## Density, volume per atom and density of states near the Fermi level across a set of crystals of space group Pm that contain carbon

The following table summarises calculated density, volume per atom and density of states near the Fermi level for 8 crystals of space group Pm that contain carbon, obtained with PBE in VASP.

| crystal | density (g/cm³) | volume per atom (Å³) | DOS within 0.2 eV of the Fermi level (states/eV per atom) |
|---|---|---|---|
| NbW2CN2 | 12.26 | 11.300 | 0.36 |
| Ta2NbV2CrC4 | 9.52 | 11.456 | 0.59 |
| GeC | 5.53 | 12.703 | 0.23 |
| Ge3Sn4C | 5.53 | 26.462 | 0.22 |
| Si3Ge2PbC2 | 5.46 | 17.513 | 0.30 |
| Si3Ge2SnC2 | 4.60 | 16.790 | 0.26 |
| Si4Ge3C | 3.78 | 18.813 | 0.13 |
| Si5Ge2C | 3.36 | 18.408 | 0.12 |

At 26.462 Å³, the volume per atom of Ge3Sn4C is largest among these crystals, and at 11.300 Å³, that of NbW2CN2 is smallest. The volume per atom and the density of states near the Fermi level broadly move in opposite directions. Where the volume per atom is larger, the density of states near the Fermi level is usually lower. The trend does not hold for every pair. For Ge3Sn4C the volume per atom is 26.462 Å³, larger than the 18.408 Å³ of Si5Ge2C, but the density of states near the Fermi level of Ge3Sn4C is 0.22 states/eV per atom, which is higher than the 0.12 states/eV per atom found for Si5Ge2C. Comparing NbW2CN2 with Ta2NbV2CrC4 is instructive here: their volume per atom differs only slightly, 11.300 Å³ against 11.456 Å³, while their density of states near the Fermi level is clearly different, 0.36 states/eV per atom against 0.59 states/eV per atom.